**Calculated lattice parameter a and effective electron mass of crystals of space group P31m that contain oxygen**

The table covers 7 crystals of space group P31m that contain oxygen. Its columns give the lattice parameter a and effective electron mass. Every value comes from a calculation with PBE in GPAW.

```
crystal,a (Å),electron mass (mₑ)
Na2SO,7.18,0.5
Lu2Y3AlO9,6.15,0.4
LuY3Al2O9,5.90,0.4
Na2SeO,7.51,0.4
K6SO5,7.41,0.7
Mg5ZnO6,5.73,0.3
MgZn5O6,5.69,0.2
```

- The lattice parameter a is largest for Na2SeO and smallest for MgZn5O6. The values are 7.51 Å and 5.69 Å.
- Crystals with a larger lattice parameter a mostly have a larger effective electron mass as well.
- Na2SeO is an exception. Its lattice parameter a is larger than that of Na2SO, 7.51 Å against 7.18 Å. Yet its effective electron mass is smaller, 0.4 mₑ against 0.5 mₑ.